This table covers 9 point defects in crystals that contain zirconium. It shows the density of states near the Fermi level, substitution energy and distance to the site's neighbours of each. The values were computed with PBE, using VASP 6.6.1.

| crystal | crystal structure | defect | DOS within 0.4 eV of the Fermi level (states/eV per atom) | substitution energy (eV) | mean distance to neighbours (Å) |
|---|---|---|---|---|---|
| ZrHfCN | R3m | B-doped, cell of 28 atoms | 0.2 | 1.0 | 2.33 |
| Zr2HfN3 | Pmmn | Na-doped, cell of 24 atoms | 0.3 | 1.9 | 2.36 |
| Zr3HfCN3 | R3m | Sc-doped, cell of 32 atoms | 0.3 | −0.1 | 2.33 |
| ZrHfN2 | P4/mmm | Mo-doped, cell of 32 atoms | 0.3 | 2.9 | 2.29 |
| ZrN | I4/mmm | Sc-doped, +3% biaxial strain in the (001) plane, cell of 32 atoms | 0.3 | −0.5 | 2.32 |
| ZrTiN2 | R-3m | Mo-doped, cell of 28 atoms | 0.4 | 2.8 | 2.23 |
| Zr4AlCdC2 | P-6m2 | Sn-doped, −0.75% biaxial strain in the (0001) plane, cell of 32 atoms | 0.5 | −0.8 | 3.19 |
| ZrMoN2 | P-6m2 | O-doped, cell of 36 atoms | 0.5 | −1.5 | 2.42 |
| Zr10Al3Sb3 | P-62m | Ge-doped, cell of 32 atoms | 0.7 | −0.9 | 3.04 |

The highest substitution energy belongs to Mo-doped ZrHfN2, with 2.9 eV. The lowest belongs to O-doped ZrMoN2, with −1.5 eV. The distance to the site's neighbours mostly falls as the substitution energy grows. A few crystals may break this pattern. An exception: Na-doped Zr2HfN3 has a substitution energy of 1.9 eV, above the −0.5 eV of Sc-doped ZrN. Its distance to the site's neighbours, 2.36 Å, is larger than the 2.32 Å of Sc-doped ZrN. Split the table by whether the crystals contain hafnium. The 4 that do have a mean substitution energy of 1.4 eV. The rest have −0.2 eV.

Defects are taken as neutral. The reference for exchanged atoms is the pure elements.